## Maximum shift of a host atom and gap between filled and empty levels of oxygen interstitials

Here are 18 oxygen interstitials. For each I give the maximum shift of a host atom and gap between filled and empty levels as I calculated them at the r2SCAN level with the unnamed plane-wave code.

| crystal | crystal structure | defect | max. shift of a host atom (Å) | gap between filled and empty levels (eV) |
|---|---|---|---|---|
| ThHfSi2O8 | I-4m2 | O interstitial, cell of 37 atoms | 0.7 | 4.862 |
| ZnBe5O6 | Cm | O interstitial, cell of 37 atoms | 0.7 | 5.155 |
| Hf2GeSnO8 | Immm | O interstitial, cell of 37 atoms | 0.6 | 3.078 |
| ZnHg2Te3 | C2 | O interstitial, cell of 25 atoms | 0.4 | 0.817 |
| SnSiO4 | Cmmm | O interstitial, cell of 25 atoms | 0.7 | 3.150 |
| LaCl3 | P6_3/m | O interstitial, cell of 25 atoms | 0.8 | 3.754 |
| SiSn3C4 | P-43m | O interstitial, cell of 33 atoms | 0.6 | 1.456 |
| Al2O3 | R-3c | O interstitial, cell of 41 atoms | 0.7 | 5.766 |
| Y4Te4SeS | Imm2 | O interstitial, cell of 31 atoms | 2.0 | 0.953 |
| PbO2 | Pbcn | O interstitial, cell of 25 atoms | 0.5 | 0.029 |
| TiPtSn | half-Heusler | O interstitial, cell of 25 atoms | 0.2 | 0.398 |
| ZrPdSn | half-Heusler | O interstitial, cell of 25 atoms | 0.4 | 0.299 |
| LiNO3 | R-3c | O interstitial, cell of 31 atoms | 0.4 | 2.767 |
| GeO2 | P4_2/mnm | O interstitial, cell of 49 atoms | 0.6 | 2.577 |
| Ba3SrMo4O16 | P1 | O interstitial, cell of 25 atoms | 0.8 | 3.417 |
| MgCd2Hg3S6 | Cm | O interstitial, cell of 37 atoms | 0.5 | 0.589 |
| Zn2CdS3 | I-4m2 | O interstitial, cell of 31 atoms | 0.6 | 1.972 |
| ScTaPb2O6 | Amm2 | O interstitial, cell of 31 atoms | 0.7 | 3.137 |

I see a general trend: a larger gap between filled and empty levels usually comes with a larger maximum shift of a host atom. I'd point out the O interstitial in ThHfSi2O8 and the O interstitial in Y4Te4SeS as a counterexample. The O interstitial in ThHfSi2O8 has a gap between filled and empty levels of 4.862 eV and the O interstitial in Y4Te4SeS one of 0.953 eV, while their maximum shifts of a host atom are 0.7 Å and 2.0 Å, so the maximum shift of a host atom of the O interstitial in ThHfSi2O8 is smaller. A further case is the O interstitial in Al2O3 compared with the O interstitial in Ba3SrMo4O16. With 5.766 eV against 3.417 eV, the O interstitial in Al2O3 has a larger gap between filled and empty levels, though its maximum shift of a host atom is smaller, at 0.7 Å for the O interstitial in Al2O3 and 0.8 Å for the O interstitial in Ba3SrMo4O16. I get the largest gap between filled and empty levels for the O interstitial in Al2O3 (5.766 eV) and the smallest gap between filled and empty levels for the O interstitial in PbO2 (0.029 eV). Among the 10 crystals that contain oxygen, the mean gap between filled and empty levels is 3.394 eV, compared with 1.280 eV for the remaining ones.